Band gap and interlayer binding energy for a set of sheets that contain sulfur

For this report I calculated the band gap and interlayer binding energy of 10 sheets that contain sulfur, using PBE+D3(BJ) in VASP, and the results are gathered in the table below.

| crystal | form | band gap (eV) | binding energy of the two layers (J/m²) |
|---|---|---|---|
| MoSeS | parallel, S over Mo | 0.902 | 0.5304 |
| ZnAl2S4 | parallel, S over Al | 0.000 | 0.7454 |
| PtS2 | turned 180°, S over a deeper S | 1.038 | 0.4627 |
| GeSeS | turned 180°, S over S | 0.000 | 0.3459 |
| GaInTeS | parallel, S over Ga | 1.004 | 0.3003 |
| NbS2 | turned 180°, S over S | 0.000 | 0.3776 |
| WSeS | turned 180°, Se over W | 1.027 | 0.5506 |
| WS2 | parallel, S over W | 1.383 | 0.5273 |
| SnS2 | parallel, S over Sn | 1.343 | 0.2835 |
| HfTeS | turned 180°, S over S | 0.000 | 0.3794 |

Knowing the interlayer binding energy of a crystal in this table does not say much about its band gap.